## Calculated density of states near the Fermi level, product of resistivity and mean free path and Drude plasma energy for crystals with the rock-salt structure

For 8 crystals with the rock-salt structure I have put together the density of states near the Fermi level, product of resistivity and mean free path and Drude plasma energy below. None of these numbers are measured. They come from rev-vdW-DF2 calculations run in VASP. The mean atomic mass is fixed by the formula, so it is not something the calculations produced.

```
crystal  DOS within 0.2 eV of the Fermi level (states/eV per atom)  resistivity × mean free path (×10⁻¹⁶ Ω m²)  mean atomic mass (u)  Drude plasma energy (eV)
ZrC                                                            0.2                                      31.430                  51.6                     3.159
TiC                                                            0.2                                      23.970                  29.9                     3.528
LaS                                                            0.6                                      11.119                  85.5                     5.728
FeSe                                                           1.9                                       5.867                  67.4                     6.283
TiN                                                            0.4                                       6.019                  30.9                     7.676
TaC                                                            0.3                                       7.029                  96.5                     8.170
ZrN                                                            0.3                                       6.718                  52.6                     8.742
HfN                                                            0.3                                       6.576                  96.2                     9.213
```

The product of resistivity and mean free path and the density of states near the Fermi level mostly move in opposite directions here, with a larger product of resistivity and mean free path usually meaning a lower density of states near the Fermi level. The tendency does not hold for LaS and HfN. Although LaS has a larger product of resistivity and mean free path (11.119 ×10⁻¹⁶ Ω m² against 6.576 ×10⁻¹⁶ Ω m²), its density of states near the Fermi level (0.6 states/eV per atom) is higher than that of HfN (0.3 states/eV per atom).